Work function, mean nearest-neighbour distance and band gap: calculated values for films that contain phosphorus

This table gives calculated values of the work function, mean nearest-neighbour distance and band gap for 10 films that contain phosphorus, obtained with PBEsol in GPAW.

<table>
<tr><th>crystal</th><th>crystal structure</th><th>film</th><th>work function (eV)</th><th>mean nearest-neighbour distance (Å)</th><th>band gap (eV)</th></tr>
<tr><td>AlBP2(100)</td><td>C2/m</td><td>17.7 Å</td><td>5.26</td><td>2.005</td><td>0.00</td></tr>
<tr><td>Zr4PN3(10-10)</td><td>–</td><td>11 Å, P at the surface</td><td>4.88</td><td>2.313</td><td>0.00</td></tr>
<tr><td>WP2(100)</td><td>Cmc2_1</td><td>9.5 Å</td><td>4.85</td><td>2.269</td><td>0.00</td></tr>
<tr><td>TaNbAsP(010)</td><td>Imm2</td><td>8.5 Å</td><td>4.68</td><td>2.510</td><td>0.00</td></tr>
<tr><td>Ru3AsP2(100)</td><td>–</td><td>8 Å, As at the surface</td><td>4.68</td><td>2.357</td><td>0.00</td></tr>
<tr><td>WP(11-20)</td><td>WC type</td><td>6.4 Å</td><td>4.67</td><td>2.407</td><td>0.00</td></tr>
<tr><td>SrCo2P2(101)</td><td>I4/mmm</td><td>7.1 Å</td><td>4.22</td><td>2.328</td><td>0.00</td></tr>
<tr><td>TaP(11-20)</td><td>WC type</td><td>11.5 Å</td><td>4.22</td><td>2.491</td><td>0.00</td></tr>
<tr><td>BiP(11-20)</td><td>R3m</td><td>8.1 Å</td><td>3.99</td><td>2.685</td><td>0.00</td></tr>
<tr><td>Li2AuP(0001)</td><td>P6_3/mmc</td><td>7.7 Å</td><td>1.77</td><td>2.509</td><td>0.00</td></tr>
</table>

No crystal in the table exceeds the mean nearest-neighbour distance of BiP(11-20), which is 2.685 Å, and none falls below that of AlBP2(100), which is 2.005 Å. As a rule, a larger mean nearest-neighbour distance goes with a smaller work function, though not in every case.

The tendency does not hold for TaNbAsP(010) and SrCo2P2(101). The mean nearest-neighbour distance of TaNbAsP(010), 2.510 Å, is larger than that of SrCo2P2(101), 2.328 Å, but its work function, 4.68 eV, is larger than the 4.22 eV of SrCo2P2(101). With mean nearest-neighbour distances of 2.491 Å and 2.509 Å, TaP(11-20) and Li2AuP(0001) are almost equal in mean nearest-neighbour distance. Their work functions, 4.22 eV and 1.77 eV, are not.